Distance to the site's neighbours, change in volume per atom and substitution energy of sodium-doped crystals

For 8 sodium-doped crystals I calculated the distance to the site's neighbours, change in volume per atom and substitution energy with PET-OMat-S+D3(BJ) in UPET. The results are in the table that follows.

```
crystal    crystal structure                      defect  mean distance to neighbours (Å)  change in volume (%)  substitution energy (eV)
Li7TaO6                   R3  Na-doped, cell of 28 atoms                            2.181                  3.59                      1.47
MgSnO3                   R-3  Na-doped, cell of 40 atoms                            2.283                  2.01                      3.63
InN                 wurtzite  Na-doped, cell of 48 atoms                            2.304                  0.34                      2.53
LiTaO3                   R3c  Na-doped, cell of 40 atoms                            2.317                  2.09                      0.76
InCdAgSe3                 Cm  Na-doped, cell of 36 atoms                            2.739                  0.15                     -0.28
AlN                 wurtzite  Na-doped, cell of 48 atoms                            2.173                  2.02                      7.05
InAs             zinc blende  Na-doped, cell of 32 atoms                            2.711                  0.44                      1.55
SiC                   P6_3mc  Na-doped, cell of 32 atoms                            2.208                  2.71                      6.64
```

Na-doped AlN has the highest substitution energy in the table, at 7.05 eV, and Na-doped InCdAgSe3 the lowest substitution energy, at -0.28 eV. The data show an inverse link between substitution energy and distance to the site's neighbours, although some crystals may not follow it. One exception is Na-doped MgSnO3: its substitution energy is higher than that of Na-doped Li7TaO6 (3.63 eV against 1.47 eV), yet its distance to the site's neighbours is larger (2.283 Å against 2.181 Å). The 3 crystals that contain indium have a mean substitution energy of 1.27 eV. For the others the mean is 3.91 eV.

I treat the defects as neutral, with energies for exchanging atoms with the pure elements.